**Crystals that contain hafnium, calculated Debye temperature and bulk modulus**

Calculations with PBEsol in Quantum ESPRESSO were performed for 12 crystals that contain hafnium, and the resulting Debye temperature and bulk modulus are collected in the table below.

```
crystal       structure  elastic Debye temperature (K)  bulk modulus (GPa)
HfMoN2            P-6m2                          613.6              315.31
HfTi3N4           Pm-3m                          754.4              293.86
HfTi3CN3          Pm-3m                          783.2              288.97
Hf2NbC2N           I4mm                          599.8              284.63
ScHf3N4           Pm-3m                          580.7              278.27
Zr2HfTiN4        P4/mmm                          657.4              278.08
Sc3HfN4           Pm-3m                          759.9              235.53
HfN         zinc blende                          385.2              207.38
HfNi2       cubic Laves                          385.0              198.14
HfPt               Cmcm                          242.7              195.50
HfAlCu2         Heusler                          330.5              149.50
ZrHfNi2Sn2        P-4m2                          370.2              137.29
```

The bulk modulus ranges from 137.29 GPa for ZrHfNi2Sn2 to 315.31 GPa for HfMoN2. Crystals with a higher bulk modulus mostly have a higher Debye temperature as well. HfMoN2 and Sc3HfN4 run against this tendency. Although HfMoN2 has the higher bulk modulus (315.31 GPa, compared with 235.53 GPa for Sc3HfN4), its Debye temperature of 613.6 K is lower than the 759.9 K of Sc3HfN4. Hf2NbC2N and Zr2HfTiN4 constitute a further counterexample. The higher bulk modulus is obtained for Hf2NbC2N, at 284.63 GPa compared with 278.08 GPa for Zr2HfTiN4. Nevertheless, the Debye temperature of Hf2NbC2N (599.8 K) is lower than the 657.4 K calculated for Zr2HfTiN4.